I ran r2SCAN calculations in VASP on 8 crystals of space group P31m, and the table below collects their mean nearest-neighbour distance, density of states near the Fermi level and band gap. Mean atomic masses come from the chemical formulas and are not part of the computed results.

```
crystal  mean nearest-neighbour distance (Å)  mean atomic mass (u)  DOS within 0.2 eV of the Fermi level (states/eV per atom)  band gap (eV)
Ti5NbC3                               2.1246                    41                                                      0.790            0.0
TiOsSb                                2.5524                   120                                                      0.538            0.0
ZrRuSb                                2.7112                   105                                                      0.435            0.0
NbV5C3                                2.0221                    43                                                      0.421            0.0
PtBi2                                 2.7865                   204                                                      0.378            0.0
TiTaN                                 2.1138                    81                                                      0.368            0.0
HfTaN                                 2.1912                   124                                                      0.333            0.0
Ta5NbC3                               2.1886                   115                                                      0.241            0.0
```

For mean nearest-neighbour distance, the range runs from 2.0221 Å for NbV5C3 up to 2.7865 Å for PtBi2. On the whole, the mean nearest-neighbour distance follows the mean atomic mass: a higher mean atomic mass mostly comes with a larger mean nearest-neighbour distance. Compare HfTaN with ZrRuSb: HfTaN has the higher mean atomic mass (124 u versus 105 u), but a mean nearest-neighbour distance (2.1912 Å) that is smaller than that of ZrRuSb (2.7112 Å).